## Computed surface energy, mean nearest-neighbour distance, work function and density of states near the Fermi level for a set of films with (10-10) faces that contain carbon

This entry collects surface energy, mean nearest-neighbour distance, work function and density of states near the Fermi level for 8 films with (10-10) faces that contain carbon. The values come from r2SCAN calculations carried out in the unnamed plane-wave code.

| crystal | crystal structure | film | surface energy (J/m²) | mean nearest-neighbour distance (Å) | work function (eV) | DOS within 0.2 eV of the Fermi level (states/eV per atom) |
|---|---|---|---|---|---|---|
| NbSiC2(10-10) | P6_3mc | 13.7 Å | 1.479 | 1.925 | 3.88 | 0.319 |
| Y2CO(10-10) | R-3m | 4.0 Å | 1.858 | 2.180 | 3.23 | 0.377 |
| Zr2AlC(10-10) | P6_3/mmc | 8.5 Å | 2.220 | 2.393 | 3.79 | 0.560 |
| NbC(10-10) | NiAs type | 16.2 Å | 2.640 | 2.208 | 3.53 | 0.433 |
| Ti2CN(10-10) | R-3m | 3.5 Å | 2.907 | 1.982 | 3.14 | 0.337 |
| Ta2AlC(10-10) | P6_3/mmc | 8.0 Å | 3.114 | 2.279 | 4.28 | 0.491 |
| V2AlC(10-10) | P6_3/mmc | 12.5 Å | 3.283 | 2.162 | 3.89 | 0.667 |
| LiC6(10-10) | P6/mmm | 3.7 Å | 3.780 | 1.463 | 6.43 | 0.164 |

Of the crystals listed, V2AlC(10-10) has the highest density of states near the Fermi level (0.667 states/eV per atom) and LiC6(10-10) the lowest (0.164 states/eV per atom). As a rule, though not always, a higher density of states near the Fermi level comes with a larger mean nearest-neighbour distance. V2AlC(10-10) does not follow this pattern: its density of states near the Fermi level is higher than that of NbC(10-10) (0.667 states/eV per atom against 0.433 states/eV per atom), yet its mean nearest-neighbour distance is smaller (2.162 Å against 2.208 Å). The 3 crystals that contain aluminium have a mean density of states near the Fermi level of 0.573 states/eV per atom. For the remainder the mean is 0.326 states/eV per atom.